### The volume per atom, minimum optical phonon frequency and elastic constant C12 of crystals that contain gold

Calculations with PET-MAD-S 1.6 in UPET yield the volume per atom, minimum optical phonon frequency and elastic constant C12 for 8 crystals that contain gold. These values make up the table.

```
crystal             volume per atom (Å³)  min. optical phonon at Γ (cm⁻¹)  C12 (GPa)
TiZn2AuPd4 (R-3m)                  15.06                            60.48        128
AgAuPd2Sn2 (P-3m1)                 18.22                            32.04        104
InAgAu3 (P3m1)                     20.60                            45.35        100
Ag2Au2PdSb (P-4m2)                 21.12                            45.71        100
AgAuPdSn2 (P3m1)                   20.78                            36.31         98
Y2CuAuSb4 (P-4m2)                  23.60                            22.14         57
Lu6AuHg (Pm-3)                     24.50                            22.29         50
K2AuAsCl6 (Fm-3m)                  26.86                           -37.76         36
```

On the whole, the crystals with the larger volume per atom are those with the lower elastic constant C12. The tendency does not hold for Ag2Au2PdSb and AgAuPdSn2. Although the volume per atom is larger for Ag2Au2PdSb, at 21.12 Å³ compared with 20.78 Å³, its elastic constant C12 of 100 GPa is higher than the 98 GPa of AgAuPdSn2. For the 4 crystals that contain palladium, the mean elastic constant C12 is 108 GPa. It is 61 GPa for all other crystals. Some frequencies in the table are given as negative values. These values represent imaginary frequencies. They show that the structure is not stable in its present form. A calculation of this kind does not prove that a crystal can be made. Some of the crystals here exist only on paper.